Calculated longitudinal speed of sound and formation energy for crystals that contain sulfur

Below are 13 crystals that contain sulfur. Their longitudinal speed of sound and formation energy come from calculations with MACE-MPA-0, run in MACE 0.3.16.

```
crystal,structure,longitudinal speed of sound (km/s),formation energy (eV/atom)
TlCuS2,P-4m2,3.5,-0.2246
KFe2S6,Fd-3m,4.4,-0.2276
GeSeS,I2_12_12_1,3.2,-0.2905
Cd3HgTe2S2,P3m1,3.2,-0.4339
HfSn3Se4S4,R3m,3.3,-0.6199
Pb2SO,R-3m,3.1,-0.7362
Na2LiGa3Se3S3,P31m,3.9,-0.7729
Na6SbPS8,P-4,3.4,-0.8378
NaLiS2,P3m1,4.5,-0.8602
NaCrS2,R-3m,6.0,-0.9420
Sc3InFe2S8,R-3m,5.6,-1.1395
Mg7Se6S,Imm2,5.0,-1.2809
ScS,rock salt,7.2,-1.8784
```

Of all the crystals here, ScS has the highest longitudinal speed of sound, with 7.2 km/s. The lowest longitudinal speed of sound is found for Pb2SO, with 3.1 km/s. The longitudinal speed of sound and the formation energy tend to move in opposite directions. A crystal with a higher longitudinal speed of sound usually has a lower formation energy. TlCuS2 and Pb2SO go against this tendency. TlCuS2 has the higher longitudinal speed of sound of the two (3.5 km/s and 3.1 km/s), but its formation energy of -0.2246 eV/atom is higher than that of Pb2SO, which is -0.7362 eV/atom.